### Poisson's ratio and transverse speed of sound of crystals of space group R3 that contain oxygen

Below are 9 crystals of space group R3 that contain oxygen. For each one the table gives the Poisson's ratio and transverse speed of sound, as calculated with rigid-ion Morse in LAMMPS.

| crystal | Poisson's ratio | transverse speed of sound (km/s) |
|---|---|---|
| AlFe3O6 | 0.2866 | 4.78 |
| CrFe3O6 | 0.2893 | 4.56 |
| ZrMn2GeO6 | 0.2863 | 4.20 |
| ZrTiNi2O6 | 0.3038 | 3.73 |
| ZrTiCoNiO6 | 0.3077 | 3.61 |
| Zr2FeCuO6 | 0.2898 | 3.55 |
| CaMgSn2O6 | 0.2945 | 3.51 |
| ZrTiCo2O6 | 0.3113 | 3.49 |
| BaZrFe2O6 | 0.2968 | 3.43 |

On the whole, transverse speed of sound and Poisson's ratio pull in opposite directions here: where the transverse speed of sound is higher, the Poisson's ratio is usually lower. Exceptions exist. For ZrTiNi2O6, the transverse speed of sound is 3.73 km/s and the Poisson's ratio 0.3038, for Zr2FeCuO6 they are 3.55 km/s and 0.2898, so the transverse speed of sound of ZrTiNi2O6 is higher while its Poisson's ratio is higher. Splitting the table, the 3 entries that contain titanium come out at a mean Poisson's ratio of 0.3076, compared with 0.2905 for the remainder.